### Computed band gaps of crystals that contain gallium

This table covers 11 crystals that contain gallium. The columns give band gaps, calculated with r2SCAN+D4 using VASP 6.6.1. These calculations start from structures already relaxed with r2SCAN+D3(BJ). The formula of each crystal fixes its mean atomic mass. The calculations play no part in it.

| crystal | band gap (eV) | mean atomic mass (u) |
|---|---|---|
| GaCuI4 (P2/m) | 0.000 | 107 |
| Ga4Au4Se7S (P3m1) | 0.000 | 103 |
| Ga2TeSe (P3m1) | 0.773 | 87 |
| GaInSe2 (P3m1) | 0.888 | 86 |
| Ga4In4Se7S (P3m1) | 0.958 | 83 |
| Ga4TeSe3 (P3m1) | 1.015 | 80 |
| GaSe (P6_3mc) | 1.427 | 74 |
| AlGa2BAs4 (Pmm2) | 0.593 | 60 |
| GaInO3 (Cmc2_1) | 2.240 | 47 |
| Ga2CdSiO6 (P-6m2) | 0.000 | 38 |
| Ga2CuSiO6 (P-6m2) | 0.000 | 33 |

No clear pattern links the mean atomic mass to the band gap in this set.